A table of 11 crystals of two elements is given below, with the elastic constant C12, Poisson's ratio, mean nearest-neighbour distance and longitudinal speed of sound of each. These quantities were computed with PET-OMat-S, and UPET was used for the calculations.

\begin{tabular}{lrrrrr}
\hline
crystal & structure & C12 (GPa) & Poisson's ratio & mean nearest-neighbour distance (Å) & longitudinal speed of sound (km/s) \\
\hline
NbH2 & fluorite & 153 & 0.33 & 1.98 & 6.671 \\
Ta8Co & I4/mmm & 153 & 0.38 & 2.79 & 4.011 \\
Cu7W & Fm-3m & 142 & 0.38 & 2.61 & 4.508 \\
AlN & wurtzite & 125 & 0.23 & 1.90 & 10.505 \\
Cr3Si & Fm-3m & 121 & 0.26 & 2.48 & 6.562 \\
ZnAu3 & Cu3Au type & 120 & 0.43 & 2.90 & 3.059 \\
CoCu3 & R-3m & 119 & 0.33 & 2.52 & 5.078 \\
Nb3Ir & Pm-3n & 112 & 0.29 & 2.66 & 5.645 \\
Cu2C & antifluorite & 99 & 0.31 & 2.15 & 6.120 \\
CaPd & CsCl type & 51 & 0.41 & 3.07 & 3.469 \\
MoO3 & ReO3 type & 37 & 0.25 & 1.91 & 8.939 \\
\hline
\end{tabular}

- In general, the mean nearest-neighbour distance tends to be smaller where the longitudinal speed of sound is higher. This is a tendency, not a strict rule.
- The trend does not hold everywhere. Compared with Cu2C, Cr3Si has a higher longitudinal speed of sound (6.562 km/s against 6.120 km/s), but its mean nearest-neighbour distance is larger (2.48 Å against 2.15 Å).
- The smallest mean nearest-neighbour distance in this set, 1.90 Å, belongs to AlN, and the largest mean nearest-neighbour distance, 3.07 Å, belongs to CaPd.
- Clearly different values of mean nearest-neighbour distance are obtained for NbH2 (1.98 Å) and Cr3Si (2.48 Å), even though their longitudinal speed of sound is nearly the same (6.671 km/s and 6.562 km/s).